The table lists the density, formation energy and mean nearest-neighbour distance of 13 crystals that contain titanium, calculated with PET-OMat-S in UPET 0.3.1.

```
crystal    structure  density (g/cm³)  formation energy (eV/atom)  mean nearest-neighbour distance (Å)
HfTi2           C2/m            7.952                        0.03                                 2.92
TiTaAl10        P312            4.241                       -0.18                                 2.80
TiTe       NiAs type            6.801                       -0.60                                 2.79
HfTiCuAs3       Pmm2            8.222                       -0.57                                 2.65
Ti2SiGe3          C2            6.035                       -0.44                                 2.62
TiMoSe2        P-3m1            7.399                       -0.51                                 2.58
TiVNiGe       Pmn2_1            6.858                       -0.32                                 2.52
TiAl2Co2W     C222_1            8.373                       -0.31                                 2.51
TiSnS4          Cmmm            3.730                       -0.68                                 2.45
Ti2InN      P6_3/mmc            6.384                       -1.11                                 2.33
Hf2TiCN2        P3m1           10.890                       -1.54                                 2.21
Hf2TiCrN4       P2/m           10.133                       -1.43                                 2.17
ScTiN2          Pmmn            4.795                       -1.87                                 2.15
```

Within this set, the mean nearest-neighbour distance cannot be inferred from the density, as no clear relation between them is seen. Averaged over the 4 crystals that contain hafnium, the density is 9.299 g/cm³. For the remaining crystals the average is 6.068 g/cm³.